# Mean nearest-neighbour distance and density across crystals that contain indium

What follows is a table of 10 crystals that contain indium. The mean nearest-neighbour distance and density in it were calculated at the PBE+D3(BJ) level with the unnamed code. The mean atomic mass is listed for reference. It is fixed by the composition, not computed.

| crystal | structure | mean nearest-neighbour distance (Å) | density (g/cm³) | mean atomic mass (u) |
|---|---|---|---|---|
| GaInN2 | P-4m2 | 2.024 | 6.5 | 53 |
| Ga2In2AsN3 | P3m1 | 2.093 | 6.2 | 61 |
| Ga3InTeS3 | P3m1 | 2.480 | 4.6 | 68 |
| InS | P-6m2 | 2.534 | 4.7 | 73 |
| In2SeS | P-3m1 | 2.597 | 5.1 | 85 |
| In2SeS | R3m | 2.598 | 5.1 | 85 |
| In4Se3S | P3m1 | 2.629 | 5.3 | 91 |
| In2TeS | R3m | 2.700 | 5.3 | 97 |
| In2SbBr | Cm | 2.847 | 5.4 | 108 |
| InBi4SbTe9 | Cm | 3.044 | 7.5 | 148 |

On the whole, mean nearest-neighbour distance and mean atomic mass rise together here. Where the mean nearest-neighbour distance is larger, the mean atomic mass is usually higher as well. Of all the entries, GaInN2 has the smallest mean nearest-neighbour distance (2.024 Å), while InBi4SbTe9 has the largest (3.044 Å).

Keep in mind that calculations like these do not tell you whether all of these crystals can be made. Some of them exist only on paper.